Calculated mean nearest-neighbour distance and ionisation energy for films that contain lanthanum

Below are mean nearest-neighbour distance and ionisation energy of 9 films that contain lanthanum. None of the values is measured. They were computed in the unnamed plane-wave code with PBE.

| crystal | crystal structure | film | mean nearest-neighbour distance (Å) | ionisation energy (eV) |
|---|---|---|---|---|
| LaClO(100) | P4/nmm | 10.3 Å | 2.58 | 5.6 |
| La4Se3N2(100) | Pnnm | 7.2 Å | 2.57 | 5.0 |
| NaLaO2(110) | I4_1/amd | 6.8 Å | 2.25 | 3.7 |
| LaAgO2(11-20) | P6_3/mmc | 9.6 Å | 2.12 | 4.1 |
| LaGaO3(11-20) | R-3c | 8.4 Å | 2.04 | 6.1 |
| LiLaTiO4(100) | P4/nmm | 9.4 Å | 2.02 | 5.0 |
| La2AlFeO6(11-20) | R-3 | 5.5 Å | 1.97 | 4.4 |
| LaInCu2O4(010) | C2/m | 7.3 Å | 1.92 | 4.2 |
| LaB5C(110) | P4mm | 5.9 Å | 1.81 | 4.7 |

There is no clear pattern between the ionisation energy and the mean nearest-neighbour distance in this data. LaGaO3(11-20) has the highest ionisation energy in the table: 6.1 eV. NaLaO2(110) has the lowest: 3.7 eV.